### Computed density of states near the Fermi level and defect formation energy for point defects in crystals that contain boron

For 9 point defects in crystals that contain boron, the following table gives the density of states near the Fermi level and defect formation energy as calculated with r2SCAN in GPAW.

```
crystal  crystal structure                                            defect  DOS within 0.4 eV of the Fermi level (states/eV per atom)  defect formation energy (eV)
YB6                  Pm-3m                  C interstitial, cell of 29 atoms                                                      0.095                           3.4
RuReB4               P-6m2                      Re vacancy, cell of 23 atoms                                                      0.303                           6.2
WB2               P6_3/mmc         B vacancy (site 1 of 3), cell of 47 atoms                                                      0.285                           2.6
MoB2                P6/mmm                  C interstitial, cell of 25 atoms                                                      0.334                           4.5
Ga3BAs4               P3m1                  H interstitial, cell of 33 atoms                                                      0.085                           0.2
RuB2                  Pmmn                      Ru vacancy, cell of 23 atoms                                                      0.240                           3.4
GaB2As3               P3m1  B-on-As antisite (site 5 of 6), cell of 36 atoms                                                      0.123                           2.2
YB2C2               P4/mbm                       C vacancy, cell of 39 atoms                                                      0.172                           3.6
B4AsN3                Pmm2                      As vacancy, cell of 31 atoms                                                      0.075                          -0.8
```

- Of all the crystals in the table, the Re vacancy in RuReB4 has the highest defect formation energy at 6.2 eV, while the As vacancy in B4AsN3 has the lowest defect formation energy at -0.8 eV.
- The density of states near the Fermi level and the defect formation energy mostly go up together in this table: a higher density of states near the Fermi level usually comes with a higher defect formation energy.
- The B vacancy in WB2 goes against this: its density of states near the Fermi level is higher than that of the C vacancy in YB2C2 (0.285 states/eV per atom against 0.172 states/eV per atom), yet its defect formation energy is lower (2.6 eV against 3.6 eV).

All defects here are neutral. Their energies refer to atoms exchanged with the pure elements.